Density of states near the Fermi level and work function of films with (010) faces

We calculate the density of states near the Fermi level and work function of 7 films with (010) faces with PBEsol in the unnamed code and collect the values in the table below.

| crystal | crystal structure | film | DOS within 0.2 eV of the Fermi level (states/eV per atom) | work function (eV) |
|---|---|---|---|---|
| PtTeSe(010) | Cm | 5.9 Å | 0.432 | 5.168 |
| VCoSi(010) | Pnma | 8.8 Å | 1.199 | 4.794 |
| Fe3CoNiPd(010) | Cm | 7.2 Å | 0.996 | 4.703 |
| TiVSi4(010) | Amm2 | 3.5 Å | 1.216 | 4.566 |
| Ta3WMo2(010) | Amm2 | 4.8 Å | 1.073 | 3.956 |
| SiGe3SnPb2C(010) | Amm2 | 16.6 Å | 0.301 | 4.329 |
| TiW7(010) | Cmmm | 6.7 Å | 1.004 | 4.912 |

Sorting by the density of states near the Fermi level leaves the work function without any clear pattern. Of all entries, PtTeSe(010) reaches the largest work function (5.168 eV), while Ta3WMo2(010) stays at the smallest (3.956 eV).